### Calculated outward shift of the neighbours and density of states near the Fermi level of point defects in crystals that contain silicon

The table lists outward shift of the neighbours and density of states near the Fermi level for 14 point defects in crystals that contain silicon, calculated with GFN1-xTB in tblite 0.8.0.

```
crystal     crystal structure                                                                      defect  mean outward shift of neighbours (Å)  DOS within 0.4 eV of the Fermi level (states/eV per atom)
Si4Ge4SnC                  Cm                                  Si vacancy (site 4 of 4), cell of 29 atoms                                -0.568                                                      0.341
TaSi5C6                  P3m1                                         Si-on-Ta antisite, cell of 48 atoms                                -0.258                                                      0.142
Si4Ge3Sn                 P3m1                                 Ge vacancy (next to 4 Si), cell of 31 atoms                                -0.234                                                      0.268
Si3Ge2SnC2               P3m1                                         Ge-on-Sn antisite, cell of 32 atoms                                -0.167                                                      0.150
Si3Ge6Sn                  R3m                                  Ge vacancy (site 4 of 6), cell of 29 atoms                                -0.114                                                      0.280
TaSi5Ge6                P-4m2                           Si-on-Ge antisite (site 1 of 3), cell of 24 atoms                                -0.048                                                      0.517
Si4Ge3C                 P-43m                                         Si-on-Ge antisite, cell of 32 atoms                                -0.044                                                      0.165
Si2Ge5Sn                 P3m1                           Si-on-Ge antisite (site 5 of 5), cell of 32 atoms                                -0.040                                                      0.106
Si3Ge4C                  P3m1                           Ge-on-Si antisite (site 3 of 3), cell of 32 atoms                                 0.024                                                      0.160
Si3Ge5C4                   Pm                            Si-on-C antisite (site 3 of 4), cell of 24 atoms                                 0.252                                                      0.077
SiGe4C5                    Cm                            Si-on-C antisite (site 1 of 5), cell of 30 atoms                                 0.258                                                      0.014
Si2GeC                   P3m1  Si-on-C antisite, +2% biaxial strain in the (0001) plane, cell of 36 atoms                                 0.280                                                      0.214
NbSi3C4                  P3m1                                  Si vacancy (site 3 of 3), cell of 31 atoms                                 0.310                                                      0.606
SiGe4C                   P3m1                                          Si-on-C antisite, cell of 24 atoms                                 0.399                                                      0.263
```

No clear trend links density of states near the Fermi level to outward shift of the neighbours in this table.